**Table of minimum direct gap, ionisation energy and electron affinity for films that contain gallium**

Below you find the minimum direct gap, ionisation energy and electron affinity for 11 films that contain gallium. The numbers are calculated values. We used PBEsol in VASP.

```
crystal              crystal structure                     film  minimum direct gap (eV)  ionisation energy (eV)  electron affinity (eV)
Al2GaInP4(11-20)                   R3m                    3.9 Å                      2.1                   5.779                    3.81
Al2GaN3(010)                         –  14 Å, Al at the surface                      2.5                   5.637                    3.36
Ga3AlN4(010)                        Cm                    4.7 Å                      1.5                   5.588                    4.12
AlGa2As2P(010)                      Cm                    4.0 Å                      1.9                   5.480                    3.77
GaCuSeS(11-20)                    P3m1                    5.8 Å                      0.7                   5.245                    4.54
GaIn3N4(11-20)                     R3m                    5.2 Å                      0.5                   5.122                    4.61
Ga3AlAs4(11-20)                    R3m                    8.0 Å                      1.4                   5.077                    4.14
GaAs(110)                  zinc blende                   18.1 Å                      0.8                   4.896                    4.13
Ga2InN3(110)                         –  10 Å, In at the surface                      0.2                   4.758                    4.59
Ga3In2As5(100)                      C2                    9.2 Å                      0.8                   4.673                    4.00
Sc2Ga5In3N10(11-20)                  –   8 Å, Sc at the surface                      1.4                   4.369                    2.99
```

Crystals with a larger minimum direct gap tend to have a smaller electron affinity. The tendency does not always hold. For Al2GaInP4(11-20) the minimum direct gap is 2.1 eV, for Sc2Ga5In3N10(11-20) it is 1.4 eV. The electron affinity of Al2GaInP4(11-20) is 3.81 eV, which is larger than the 2.99 eV of Sc2Ga5In3N10(11-20).

Ga3AlAs4(11-20) and Ga3In2As5(100) are another exception. Ga3AlAs4(11-20) has the larger minimum direct gap (1.4 eV against 0.8 eV). Yet its electron affinity is larger: 4.14 eV against 4.00 eV. The 5 crystals that contain aluminium have a mean minimum direct gap of 1.9 eV. For the others the mean is 0.7 eV.